Crystals that contain scandium: calculated volume per atom, Grüneisen parameter, heat capacity at 300 K and shear modulus

The table lists the volume per atom, Grüneisen parameter, heat capacity at 300 K and shear modulus of 11 crystals that contain scandium, as calculated with PET-OMAD-S in UPET 0.3.1.

```
crystal,structure,volume per atom (Å³),Grüneisen parameter at 300 K,isobaric heat capacity at 300 K (J/(K·mol of atoms)),shear modulus (GPa)
Sc2CdSe4,I-4,28.794,-0.225,23.6,7.8
ScCd,CsCl type,21.146,1.549,24.5,29.8
Sc2ZnCd,Heusler,19.669,1.465,24.4,33.4
ScRu,CsCl type,15.838,1.555,23.6,48.8
Sc2SeS,P4/mmm,18.347,2.155,23.6,48.8
YScSi2O7,C2,12.113,0.146,17.1,60.8
ScInO3,P6_3/mmc,12.737,1.080,19.8,61.8
ScTaO4,P2/c,11.550,0.781,18.9,71.1
LuScP2O8,I-4m2,11.001,1.720,17.1,75.9
MgScB4,Pmmm,9.632,1.365,16.4,152.9
ScHfN2,P4/mmm,11.181,1.584,19.1,176.4
```

Where the volume per atom is larger, the shear modulus is mostly lower. Against the trend, a larger volume per atom is found for ScInO3 than for YScSi2O7 (12.737 Å³ and 12.113 Å³), whereas the shear modulus of ScInO3 is higher: 61.8 GPa, compared with 60.8 GPa. The 3 crystals that contain cadmium have a mean shear modulus of 23.7 GPa. For the others, the mean is 87.1 GPa.